### Crystals that contain oxygen: band gap and effective electron mass

Below are the calculated band gap and effective electron mass of 13 crystals that contain oxygen. The calculations used SCAN as implemented in GPAW.

\begin{tabular}{lrrr}
\hline
crystal & structure & band gap (eV) & electron mass (mₑ) \\
\hline
Si3GeO8 & C2 & 5.45 & 0.6 \\
ZrSiO4 & F-43m & 5.41 & 0.7 \\
SiGeO4 & F-43m & 4.88 & 0.5 \\
TiSiO4 & F-43m & 4.64 & 4.0 \\
SrCaO2 & R-3m & 3.91 & 0.5 \\
SnSiO4 & F-43m & 3.82 & 0.5 \\
Hf2Si2SO7 & Cm & 3.81 & 1.6 \\
LuGaO3 & Cm & 2.98 & 0.4 \\
K2TaNbO6 & R3m & 2.83 & 0.6 \\
NaCoO2 & R-3m & 2.26 & 1.2 \\
HfSiGePbO8 & P-1 & 1.82 & 0.4 \\
TiSiO4 & Cmmm & 1.50 & 0.9 \\
BaTaNO2 & P4/mmm & 0.63 & 0.4 \\
\hline
\end{tabular}

Sorting the crystals by effective electron mass does not bring any clear order into their band gaps.